## Substitution energy and change in volume per atom of beryllium-doped crystals

Using SevenNet, I obtained the substitution energy and change in volume per atom of 7 beryllium-doped crystals at the SevenNet-0 level. These calculated values are listed in the table.

```
crystal,crystal structure,defect,substitution energy (eV),change in volume (%)
MgCuAs,P4/nmm,"Be-doped, cell of 24 atoms",0.381,-0.9
GaAs,Pa-3,"Be-doped, cell of 64 atoms",0.313,-1.1
GaSb,zinc blende,"Be-doped, cell of 32 atoms",0.353,-1.7
ZnO,wurtzite,"Be-doped, cell of 36 atoms",-2.114,-3.0
Al2AsP,P-3m1,"Be-doped, cell of 48 atoms",0.944,-0.7
AlGaAsN,P3m1,"Be-doped, −1% biaxial strain in the (0001) plane, cell of 36 atoms",-0.422,-0.9
Cu2ZnSnS4,I-42m,"Be-doped, cell of 32 atoms",-0.666,-3.7
```

The calculated change in volume per atom is smallest for Be-doped Cu2ZnSnS4, with -3.7 %, and largest for Be-doped Al2AsP, with -0.7 %. As a rule, though not without exception, a crystal with a larger change in volume per atom also has a higher substitution energy here. An exception is Be-doped AlGaAsN: its change in volume per atom of -0.9 % is larger than that of Be-doped GaSb (-1.7 %), but its substitution energy is lower, -0.422 eV compared with 0.353 eV. Splitting the table, the 4 crystals that contain arsenic average -0.9 % in change in volume per atom, while the others average -2.8 %. I considered neutral defects only, with energies given relative to the pure elements as the reservoirs for added or removed atoms.